Calculated maximum gap near the Fermi level and maximum shift of a host atom for gallium vacancies in crystals that contain phosphorus

This entry records maximum gap near the Fermi level and maximum shift of a host atom of 20 gallium vacancies in crystals that contain phosphorus. The values were calculated with PBEsol, using VASP 6.6.1.

```
crystal      crystal structure                                               defect  max. gap near the Fermi level (eV)  max. shift of a host atom (Å)
Ga5As4P                    R3m           Ga vacancy (site 4 of 5), cell of 29 atoms                                0.27                            0.3
GaInAsP                    R3m                         Ga vacancy, cell of 27 atoms                                0.38                            2.2
Ga2In3AsP4                 R3m           Ga vacancy (next to 4 P), cell of 29 atoms                                0.39                            0.6
Al3Ga3As4P2               P3m1           Ga vacancy (site 1 of 3), cell of 35 atoms                                0.40                            0.4
Ga3In2As3P2                 Cm  Ga vacancy (next to 2 As and 2 P), cell of 29 atoms                                0.41                            0.3
AlGa2InP4                   Cm           Ga vacancy (site 1 of 2), cell of 31 atoms                                0.42                            0.7
Al3Ga2AsP4                 R3m  Ga vacancy (next to 3 As and 1 P), cell of 29 atoms                                0.46                            0.4
AlGa2In2P5                 R3m           Ga vacancy (site 1 of 2), cell of 29 atoms                                0.47                            0.7
GaIn3P4                    R3m                         Ga vacancy, cell of 31 atoms                                0.54                            0.5
GaInP2                    P3m1                         Ga vacancy, cell of 35 atoms                                0.70                            0.5
Al3Ga3AsP5                P3m1           Ga vacancy (site 3 of 3), cell of 35 atoms                                0.74                            0.5
AlGa3AsP3                  R3m           Ga vacancy (site 2 of 3), cell of 31 atoms                                0.87                            0.3
Ga3InP4                    R3m           Ga vacancy (site 3 of 3), cell of 31 atoms                                0.93                            0.2
Ga3InAsP3                   Cm           Ga vacancy (site 3 of 3), cell of 31 atoms                                0.99                            0.3
AlGa3InP5                  R3m           Ga vacancy (site 1 of 3), cell of 39 atoms                                1.04                            0.2
AlGa4In2P7                Imm2           Ga vacancy (site 1 of 4), cell of 27 atoms                                1.09                            0.2
AlGa4InP6                   Cm           Ga vacancy (site 3 of 4), cell of 23 atoms                                1.15                            0.2
Ga3AsP2                   Imm2  Ga vacancy (next to 1 As and 3 P), cell of 29 atoms                                1.22                            0.3
GaAlP2                      Cm           Ga vacancy (site 2 of 2), cell of 31 atoms                                1.25                            0.2
AlGa4AsP4                   Cm           Ga vacancy (site 3 of 4), cell of 29 atoms                                1.32                            0.2
```

Where the maximum shift of a host atom was larger, the maximum gap near the Fermi level was mostly smaller. The Ga vacancy in AlGa2In2P5 and the Ga vacancy in Ga5As4P did not fit the tendency. The Ga vacancy in AlGa2In2P5 had the larger maximum shift of a host atom, 0.7 Å against 0.3 Å, and still the larger maximum gap near the Fermi level, 0.47 eV against 0.27 eV. The maximum gap near the Fermi level ranged from 0.27 eV for the Ga vacancy in Ga5As4P to 1.32 eV for the Ga vacancy in AlGa4AsP4.